Listed are 7 point defects in crystals that contain nitrogen with their distance to the site's neighbours, density of states near the Fermi level, change in volume per atom and substitution energy, as calculated with LDA in VASP.

```
crystal   crystal structure                      defect  mean distance to neighbours (Å)  DOS within 0.4 eV of the Fermi level (states/eV per atom)  change in volume (%)  substitution energy (eV)
TaNbVN3                P3m1  Sb-doped, cell of 24 atoms                            2.326                                                      0.104                   1.7                     5.785
LaNiBN               P4/nmm  Al-doped, cell of 32 atoms                            2.184                                                      0.389                   1.5                     0.886
HfTi2CN2              P-3m1  Mo-doped, cell of 24 atoms                            2.182                                                      0.303                   0.3                     2.179
NbW2C2N                P3m1   S-doped, cell of 24 atoms                            2.314                                                      0.177                   3.4                     2.213
Ga3As2N                P3m1  Si-doped, cell of 24 atoms                            2.317                                                      0.134                  −0.6                     1.037
TiMoN2                P-6m2   C-doped, cell of 36 atoms                            2.139                                                      0.357                   0.3                     1.983
HfWN                   P31m   O-doped, cell of 27 atoms                            2.150                                                      0.336                   0.1                    −0.295
```

The density of states near the Fermi level ranges from 0.104 states/eV per atom for Sb-doped TaNbVN3 to 0.389 states/eV per atom for Al-doped LaNiBN. In most cases, the density of states near the Fermi level decreases as the distance to the site's neighbours increases. One exception is Al-doped LaNiBN compared with O-doped HfWN: its distance to the site's neighbours is larger (2.184 Å against 2.150 Å), but its density of states near the Fermi level is higher (0.389 states/eV per atom against 0.336 states/eV per atom). Defect energies are for neutral defects, with atoms exchanged with the pure elements.